The table below gives the bulk modulus and maximum zone-centre phonon frequency without LO shift of 9 crystals of space group C2/m. I calculated all values with MACE-MPA-0+D3(BJ) in MACE. Such calculations cannot establish that all of these crystals can be made. Some of them have only been described on paper.

| crystal | bulk modulus (GPa) | max. phonon at Γ, no LO shift (cm⁻¹) |
|---|---|---|
| LaAlAu2O4 | 112.75 | 640 |
| LaAlAg2O4 | 113.09 | 617 |
| Ce3ZrO8 | 195.89 | 561 |
| Bi4PClO4 | 57.07 | 507 |
| ZrSn3S8 | 46.43 | 340 |
| HfTiSn2S8 | 58.52 | 339 |
| ZrHf2S6 | 46.95 | 333 |
| ZnCd3Cl8 | 20.28 | 241 |
| K2LaAlTe4 | 30.66 | 192 |

Among these crystals, the maximum zone-centre phonon frequency without LO shift reaches its maximum of 640 cm⁻¹ for LaAlAu2O4 and its minimum of 192 cm⁻¹ for K2LaAlTe4. Crystals with a higher maximum zone-centre phonon frequency without LO shift mostly have a higher bulk modulus as well. Compared with Ce3ZrO8, LaAlAu2O4 has a higher maximum zone-centre phonon frequency without LO shift, 640 cm⁻¹ against 561 cm⁻¹. Its bulk modulus, however, is lower: 112.75 GPa for LaAlAu2O4 and 195.89 GPa for Ce3ZrO8. Averaged over the 4 crystals that contain oxygen, the maximum zone-centre phonon frequency without LO shift is 581 cm⁻¹. For the rest of the table, the mean is 289 cm⁻¹.